The degree of spin polarisation near the Fermi level, net spin moment per atom and density of states near the Fermi level of crystals that contain iron from calculation

The table lists the degree of spin polarisation near the Fermi level, net spin moment per atom and density of states near the Fermi level of 11 crystals that contain iron, calculated with WC in SIESTA.

| crystal | structure | degree of spin polarisation (%) | net moment per atom (μB) | DOS within 0.2 eV of the Fermi level (states/eV per atom) |
|---|---|---|---|---|
| FeCo | Cmme | 63.88 | 2.1 | 1.0 |
| HfFe2W | P4/mmm | 61.98 | 0.5 | 0.8 |
| FeCoNiPd | Pmmm | 61.11 | 1.4 | 0.8 |
| Fe2Co2Ni3Pd | Pmm2 | 58.99 | 1.4 | 0.7 |
| LaFeO3 | cubic perovskite | 54.87 | 0.6 | 0.5 |
| Sc2FeRuO6 | R3 | 57.97 | 0.4 | 0.5 |
| FeNi | P2/m | 57.61 | 1.6 | 0.8 |
| FeHSe2 | Pnnm | 29.60 | 0.3 | 0.6 |
| FePt | CsCl type | 81.75 | 1.7 | 1.4 |
| FeTe | rock salt | 79.55 | 1.5 | 2.2 |
| FeNi | WC type | 53.10 | 1.6 | 0.8 |

The degree of spin polarisation near the Fermi level ranged from 29.60 % for FeHSe2 to 81.75 % for FePt. The degree of spin polarisation near the Fermi level tended to rise with the density of states near the Fermi level. The tendency did not hold for FeNi (WC type) compared with Sc2FeRuO6: with a higher density of states near the Fermi level (0.8 states/eV per atom against 0.5 states/eV per atom), FeNi (WC type) had a lower degree of spin polarisation near the Fermi level, 53.10 % against 57.97 %.